## Films with (001) faces: surface energy, density of states near the Fermi level and mean nearest-neighbour distance

The table below lists surface energy, density of states near the Fermi level and mean nearest-neighbour distance for 13 films with (001) faces, all calculated at the PBEsol level with the unnamed code.

| crystal | crystal structure | film | surface energy (J/m²) | DOS within 0.2 eV of the Fermi level (states/eV per atom) | mean nearest-neighbour distance (Å) |
|---|---|---|---|---|---|
| YP(001) | rock salt | 14.0 Å | 0.85 | 0.103 | 2.77 |
| Hf2TiC3(001) | I4/mmm | 13.5 Å | 1.83 | 0.160 | 2.18 |
| CdO(001) | rock salt | 9.4 Å | 0.68 | 0.162 | 2.34 |
| LiCu2F5(001) | Cmcm | 9.7 Å | 0.26 | 0.260 | 1.88 |
| YSe(001) | rock salt | 8.5 Å | 0.54 | 0.379 | 2.76 |
| Rh2WO6(001) | P4_2/mnm | 18.0 Å | 1.59 | 0.435 | 1.93 |
| HfCo4Ge6(001) | I-42m | 12.8 Å | 1.43 | 0.438 | 2.34 |
| CoIrSiGe(001) | P2_1 | 4.7 Å | 1.59 | 0.445 | 2.30 |
| NiRuGe2(001) | P2_1 | 14.2 Å | 2.18 | 0.534 | 2.39 |
| CrB(001) | Cmcm | 21.7 Å | 4.33 | 0.700 | 1.94 |
| Ti2Mo5(001) | C2/m | 13.9 Å | 3.38 | 0.988 | 2.61 |
| NbPt8(001) | I4/mmm | 7.8 Å | 2.51 | 1.062 | 2.69 |
| Zr2Ag(001) | I4/mmm | 11.9 Å | 2.46 | 1.359 | 2.96 |

Among these crystals, Zr2Ag(001) has the highest density of states near the Fermi level (1.359 states/eV per atom) and YP(001) the lowest (0.103 states/eV per atom). In general, the surface energy is higher where the density of states near the Fermi level is higher, with some exceptions. Against this trend, LiCu2F5(001) has a higher density of states near the Fermi level than YP(001) (0.260 states/eV per atom and 0.103 states/eV per atom), but its surface energy of 0.26 J/m² is lower than the 0.85 J/m² of YP(001). YSe(001) and Hf2TiC3(001) also go against the tendency. Although the density of states near the Fermi level of YSe(001) is higher (0.379 states/eV per atom against 0.160 states/eV per atom), its surface energy of 0.54 J/m² is lower than the 1.83 J/m² found for Hf2TiC3(001).